# Computed values of lattice parameter c and maximum zone-centre phonon frequency without LO shift for crystals of the CdI2 type

Listed below are 9 crystals of the CdI2 type with their lattice parameter c and maximum zone-centre phonon frequency without LO shift. The values were calculated in the unnamed plane-wave code at the r2SCAN level.

| crystal | c (Å) | max. phonon at Γ, no LO shift (cm⁻¹) |
|---|---|---|
| Ag2F | 5.7264 | 261.04 |
| Hf2N | 5.1584 | 500.60 |
| LiIn2 | 7.1807 | 312.35 |
| Ti2N | 4.7795 | 571.31 |
| In2Ni | 6.4361 | 204.89 |
| Ta2B | 5.0241 | 645.57 |
| In2Cu | 6.3255 | 174.17 |
| Zr2N | 5.2574 | 488.80 |
| BaPb2 | 5.4343 | 106.04 |

Where the lattice parameter c was larger, the maximum zone-centre phonon frequency without LO shift was usually lower. One counterexample was LiIn2, whose lattice parameter c of 7.1807 Å was larger than that of BaPb2, at 5.4343 Å. Its maximum zone-centre phonon frequency without LO shift, 312.35 cm⁻¹, was nevertheless higher than the 106.04 cm⁻¹ found for BaPb2. No crystal in the table had a lattice parameter c above that of LiIn2, which was 7.1807 Å, or below that of Ti2N, which was 4.7795 Å.